The entries of the following table give the minimum optical phonon frequency and density of 11 crystals of space group P-6m2 that contain nitrogen, as computed with SevenNet-l3i5 in SevenNet.

```
crystal    min. optical phonon at Γ (cm⁻¹)  density (g/cm³)
Sc2NiGeN4                            55.28             4.78
La2ZrS2N2                            27.45             5.25
VCu2BrN2                           −178.62             6.52
TiNbN2                              156.59             6.73
ZrNbN2                              152.30             7.65
AgHgN                                63.37             9.12
HfCrN2                             −101.29            10.26
ZrHfN2                              147.69            10.32
HfMo2N3                              47.13            10.71
HfNbN2                              117.43            10.90
Ta2MoN3                              83.81            12.95
```

The density ranges from 4.78 g/cm³ for Sc2NiGeN4 to 12.95 g/cm³ for Ta2MoN3. The minimum optical phonon frequency and the density do not appear to be related in any consistent way for these crystals. For TiNbN2 6.73 g/cm³, ZrNbN2 7.65 g/cm³, HfNbN2 10.90 g/cm³, each step down the group of the varying element raises the density. Where the table gives a phonon frequency below zero, this is an imaginary frequency rather than a real one. It tells us that the structure, as given, is not stable.